# Crystals of space group C2/m that contain oxygen and their calculated band gaps

Calculations with RPBE in GPAW 26.7.0 give the band gaps for the 11 crystals of space group C2/m that contain oxygen in the table below. The crystal structures used here had been relaxed beforehand with PBEsol. The mean atomic mass is fixed by the composition, so it is given here without any calculation.

```
crystal,band gap (eV),mean atomic mass (u)
Y2Si2O7,5.3,31
Sc2Si2O7,4.5,23
Sc2Ti2O7,3.8,27
LiNbO3,3.7,30
AlGaO3,3.5,29
HfGa4O8,3.0,45
Ga4SiO8,2.8,33
Ga4GeO8,2.4,37
Ga4SnO8,2.3,40
Sr2HfRuO6,0.0,55
Cr3SnO8,0.0,34
```

- Crystals with a higher mean atomic mass mostly have a smaller band gap.
- One exception: HfGa4O8 has a higher mean atomic mass than Cr3SnO8 (45 u against 34 u), while its band gap is larger (3.0 eV against 0.0 eV).
- A further exception is found for Y2Si2O7 and Sc2Ti2O7. The mean atomic mass of Y2Si2O7 is higher (31 u against 27 u), but its band gap of 5.3 eV is larger than the 3.8 eV of Sc2Ti2O7.